Table of electron affinity, band gap and ionisation energy for films that contain zinc

The following electron affinity, band gap and ionisation energy of 9 films that contain zinc come from calculations I ran in SIESTA 5.4.2 with RPBE. The geometries come from a prior relaxation with PBEsol.

| crystal | crystal structure | film | electron affinity (eV) | band gap (eV) | ionisation energy (eV) |
|---|---|---|---|---|---|
| BaZnF4(110) | Cmc2_1 | 8.0 Å | 0.663 | 5.32 | 6.0 |
| Mg5ZnO6(100) | C2/m | 12.7 Å | 1.160 | 3.57 | 4.7 |
| NaZnSb(100) | P4/nmm | 11.0 Å | 3.058 | 0.17 | 3.2 |
| MgZn3O4(010) | Cm | 8.1 Å | 3.384 | 2.03 | 5.4 |
| ZnSiN2(11-20) | R-3m | 7.1 Å | 3.747 | 0.39 | 4.1 |
| ZnHg4Se5(11-20) | R3m | 6.4 Å | 3.775 | 1.33 | 5.1 |
| ZnGeN2(010) | P2_1/c | 15.9 Å | 3.950 | 1.70 | 5.6 |
| Ti3Zn2O8(0001) | R-3m | 14.1 Å | 4.027 | 2.30 | 6.3 |
| ZnSnN2(11-20) | P3m1 | 6.8 Å | 4.636 | 0.25 | 4.9 |

On the whole, the ionisation energy rises with the band gap, though not for every pair. Mg5ZnO6(100) goes against this. Its band gap is larger than that of ZnGeN2(010) (3.57 eV against 1.70 eV), yet its ionisation energy is lower (4.7 eV against 5.6 eV). Taking only the 3 crystals that contain nitrogen, the mean band gap is 0.78 eV, compared with 2.45 eV for all other entries. Of all entries, BaZnF4(110) shows the largest band gap (5.32 eV) and NaZnSb(100) the smallest (0.17 eV).